Mean nearest-neighbour distance, band gap and formation energy for a set of crystals of space group Imm2

The mean nearest-neighbour distance, band gap and formation energy of 11 crystals of space group Imm2 were calculated with HSE06 in the unnamed plane-wave code, and the results are collected in the following table. Of the quantities in the table, the mean atomic mass alone is fixed by the formula and is not a calculated result.

```
crystal     mean atomic mass (u)  mean nearest-neighbour distance (Å)  band gap (eV)  formation energy (eV/atom)
BaSrZr2O6                     50                                2.198           5.03                      −3.407
ScGa2InO6                     40                                1.976           4.08                      −2.307
YSc3InN5                      41                                2.264           1.61                      −1.524
ZrTiMoN3                      46                                2.126           0.00                      −1.265
Ti2VMoN2                      45                                1.978           0.00                      −0.987
ScGa2InS6                     49                                2.400           1.10                      −0.971
ScGa2InSe6                    77                                2.535           0.24                      −0.833
Zn4CdTeSe4                    82                                2.517           1.56                      −0.783
ScAu7Pt                      180                                2.797           0.00                      −0.311
W4Si7Ge                       84                                2.579           0.00                      −0.308
TaPd3Rh5                     113                                2.682           0.00                      −0.307
```

In the series ScGa2InO6 4.08 eV, ScGa2InS6 1.10 eV, ScGa2InSe6 0.24 eV, in which a single element is replaced by those below it in the same group, the band gap decreases at every step. A larger band gap is, for most entries, accompanied by a lower formation energy. Zn4CdTeSe4 and ZrTiMoN3 run counter to this tendency. With 1.56 eV, Zn4CdTeSe4 has a larger band gap than ZrTiMoN3 with 0.00 eV, but a higher formation energy: −0.783 eV/atom compared with −1.265 eV/atom.